## Calculated lattice parameter a and elastic constant C11 of crystals of space group P3m1 that contain phosphorus

Using SevenNet with SevenNet-l3i5, lattice parameter a and elastic constant C11 were computed for 10 crystals of space group P3m1 that contain phosphorus, and these values make up the table below.

| crystal | a (Å) | C11 (GPa) |
|---|---|---|
| In3AsP2 | 4.263 | 96.52 |
| Al5GaAs5P | 3.722 | 96.90 |
| Ga3SbAsP | 4.099 | 103.10 |
| Al6As5P | 4.023 | 119.04 |
| Al2GaInP4 | 3.960 | 120.87 |
| Ga3AsP2 | 3.944 | 123.19 |
| AlGa2P3 | 3.889 | 139.10 |
| Al3AsP2 | 3.939 | 142.58 |
| Ta2CrWP4 | 3.275 | 257.38 |
| TaNbMo2P4 | 3.295 | 272.78 |

Next, set lattice parameter a against elastic constant C11. On the whole, the crystals with a larger lattice parameter a are those with a lower elastic constant C11. Al2GaInP4 runs against this trend. Its lattice parameter a is larger than that of Al5GaAs5P (3.960 Å against 3.722 Å), yet its elastic constant C11 is higher (120.87 GPa against 96.90 GPa).

At the top of the range stands TaNbMo2P4, with an elastic constant C11 of 272.78 GPa. At the bottom stands In3AsP2, with 96.52 GPa. Among the crystals, 6 contain arsenic. Their mean elastic constant C11 is 113.56 GPa, while that of the others is 197.53 GPa. Going down a group for a single element gives the series Al3AsP2 142.58 GPa, Ga3AsP2 123.19 GPa, In3AsP2 96.52 GPa, along which the elastic constant C11 decreases at every step.